Crystals that contain platinum: elastic constant C11 and density

The table lists 10 crystals that contain platinum with their elastic constant C11 and density. All values were calculated with PBEsol in the unnamed code.

| crystal | structure | C11 (GPa) | density (g/cm³) |
|---|---|---|---|
| PaPt3 | P6_3/mmc | 376 | 19.274 |
| CrPt4 | I4/m | 406 | 19.228 |
| ThPt2 | cubic Laves | 276 | 17.865 |
| PtWSi | half-Heusler | 210 | 13.308 |
| TiAgPtRu | F-43m | 213 | 12.514 |
| PtAs2 | Pa-3 | 325 | 10.711 |
| Ti2Pt2SiGe | P-4m2 | 279 | 9.584 |
| Ti2AlPt | P3m1 | 210 | 8.390 |
| Al3NiPt | P3m1 | 245 | 7.542 |
| K4PdPt | R-3m | 23 | 3.510 |

The elastic constant C11 is highest for CrPt4 (406 GPa) and lowest for K4PdPt (23 GPa). Crystals with a higher elastic constant C11 mostly have a higher density as well. There are exceptions. PtWSi and Ti2Pt2SiGe are a counterexample. With 279 GPa against 210 GPa, Ti2Pt2SiGe has the higher elastic constant C11. But its density is lower: 9.584 g/cm³, against 13.308 g/cm³ for PtWSi. The same happens with PtAs2 and ThPt2. Here PtAs2 has the higher elastic constant C11 (325 GPa, while ThPt2 has 276 GPa). Still, PtAs2 has the lower density: 10.711 g/cm³ against 17.865 g/cm³.